# Crystals that contain zinc: band gap and effective electron mass

PBEsol calculations performed in GPAW provide the band gap and effective electron mass of the 6 crystals that contain zinc collected here. The crystal structures used here had previously been relaxed with LDA. The mean atomic mass listed in the table is obtained from the formula and does not depend on the calculations.

| crystal | structure | band gap (eV) | electron mass (mₑ) | mean atomic mass (u) |
|---|---|---|---|---|
| Zn3TeS2 | P3m1 | 0.3 | 0.127 | 64.64 |
| MgZn2CdO4 | Pm | 0.7 | 0.164 | 41.43 |
| ZnCd3Te2Se2 | Cmm2 | 0.6 | 0.060 | 101.97 |
| Zn4WO7 | F-43m | 2.6 | 1.110 | 46.45 |
| MgZn3Cd2Se6 | P31m | 1.1 | 0.103 | 76.59 |
| Cs2ZnS2 | Ibam | 2.9 | 0.274 | 79.06 |

Band gap and effective electron mass are positively correlated in this set: crystals whose band gap is larger mostly have a larger effective electron mass. The trend does not hold for ZnCd3Te2Se2 and Zn3TeS2. Although the band gap of ZnCd3Te2Se2, 0.6 eV, is larger than that of Zn3TeS2, 0.3 eV, the effective electron mass of ZnCd3Te2Se2 (0.060 mₑ) is smaller than that of Zn3TeS2 (0.127 mₑ). The 3 crystals that contain cadmium have a mean band gap of 0.8 eV, compared with 1.9 eV for the others. Among these crystals, Cs2ZnS2 has the largest band gap (2.9 eV) and Zn3TeS2 the smallest band gap (0.3 eV).

It is usual for PBEsol to give band gaps smaller than those measured.